Unnamed-code calculations with LDA supplied the longitudinal speed of sound, Debye temperature, elastic constant C44 and shear modulus of the 11 crystals that contain molybdenum tabulated below.

| crystal | structure | longitudinal speed of sound (km/s) | elastic Debye temperature (K) | C44 (GPa) | shear modulus (GPa) |
|---|---|---|---|---|---|
| MoPb2 | P6_222 | 3.64 | 229 | 49 | 49 |
| InMo3S3 | P6_3/m | 3.64 | 260 | 29 | 28 |
| CaMoO4 | I4_1/a | 5.66 | 420 | 36 | 38 |
| MoSi2 | P6_222 | 8.29 | 702 | 152 | 163 |
| MoSn2 | P6_222 | 5.11 | 363 | 78 | 83 |
| MnMo | CsCl type | 6.30 | 380 | 89 | 69 |
| AlRu2Mo | Heusler | 6.45 | 445 | 121 | 100 |
| ReMoO6 | P4/mmm | 8.46 | 655 | 68 | 130 |
| AlOs2Mo | Heusler | 5.63 | 399 | 147 | 124 |
| MoO3 | ReO3 type | 9.43 | 726 | 63 | 121 |
| Ti2AlMo | Heusler | 6.19 | 375 | 48 | 46 |

Crystals with a higher longitudinal speed of sound tend to have a higher Debye temperature as well. Against the trend, MnMo combines a higher longitudinal speed of sound than CaMoO4 (6.30 km/s versus 5.66 km/s) with a lower Debye temperature (380 K versus 420 K).